VASP calculations with r2SCAN+D3(BJ) give the mean nearest-neighbour distance, lattice parameter c, formation energy and lattice parameter b of the 11 crystals of space group Pmm2 that contain sulfur listed here.

\begin{tabular}{lrrrr}
\hline
crystal & mean nearest-neighbour distance (Å) & c (Å) & formation energy (eV/atom) & b (Å) \\
\hline
V2ReWS8 & 2.3486 & 5.455 & -0.99 & 12.097 \\
VMo3S8 & 2.3762 & 5.499 & -1.05 & 12.124 \\
VW2MoS8 & 2.3783 & 5.497 & -1.02 & 12.179 \\
ReWMo2S8 & 2.3906 & 5.503 & -0.88 & 12.307 \\
Nb2ReWS8 & 2.4082 & 5.596 & -1.10 & 12.228 \\
NbMo3S8 & 2.4098 & 5.570 & -1.10 & 12.165 \\
TaMo3S8 & 2.4115 & 5.570 & -1.10 & 12.195 \\
Ta2VMoS8 & 2.4130 & 5.641 & -1.13 & 12.151 \\
Ta2WMoS8 & 2.4318 & 5.627 & -1.12 & 12.280 \\
ZrTaW2S8 & 2.4326 & 5.764 & -1.14 & 12.252 \\
NbReWSnS8 & 2.4428 & 5.774 & -0.63 & 12.066 \\
\hline
\end{tabular}

The lattice parameter c ranges from 5.455 Å for V2ReWS8 to 5.774 Å for NbReWSnS8. A larger mean nearest-neighbour distance tends to go with a larger lattice parameter c. TaMo3S8 and Nb2ReWS8 run against this trend. The mean nearest-neighbour distance of TaMo3S8 is larger (2.4115 Å against 2.4082 Å), but its lattice parameter c is smaller (5.570 Å against 5.596 Å). Averaged over the 4 crystals that contain vanadium, the lattice parameter c is 5.523 Å. The remaining crystals average 5.629 Å. Such calculations do not show whether all of these crystals can be made, and some exist only on paper.